# Maximum atomic spin moments across crystals that contain manganese

This entry covers 17 crystals that contain manganese. Their maximum atomic spin moments come from PBE calculations run in VASP 6.6.1. The structures used here come from an earlier relaxation with PBEsol. Unlike the other columns, the mean atomic mass is not computed but simply read off from the formula.

```
crystal	mean atomic mass (u)	max. spin moment of an atom (μB)
MnAl4 (Im-3m)	33	0.95
MgMn4S6 (R-3)	40	3.28
MnCu2SnS4 (I-42m)	54	4.02
MnFe3Ni12 (P4/mmm)	58	3.25
Mn2Co4WMoP4 (Pm)	62	2.73
ZrMn2 (P6_3/mmc)	67	1.04
Mn2HgS3 (P3m1)	68	4.31
MnFe2Ni6Pd3 (Pmm2)	70	3.51
MnFeCo6Ni6Pt2 (I-42m)	75	2.79
MnRuAs (P-62m)	77	3.53
MnTe (Cmcm)	91	3.55
MnCdTeSe (Cm)	93	4.08
CaMnBiBr (Pmm2)	96	4.25
LaMn4In8 (I4/mmm)	98	2.83
MnTe2 (Pa-3)	103	1.20
MnCoSb6 (C2/m)	106	2.14
MnHg (CsCl type)	128	3.67
```

No clear link between the maximum atomic spin moment and the mean atomic mass shows up in these results. With a maximum atomic spin moment of 4.02 μB, MnCu2SnS4 is very close to MnCdTeSe at 4.08 μB. In mean atomic mass, however, the two are well apart, at 54 u and 93 u. Looking at the maximum atomic spin moment, MnAl4 is at the low end of the table with 0.95 μB and Mn2HgS3 at the high end with 4.31 μB. Calculations of this kind do not show whether all of these crystals can actually be made, and some of them exist only on paper.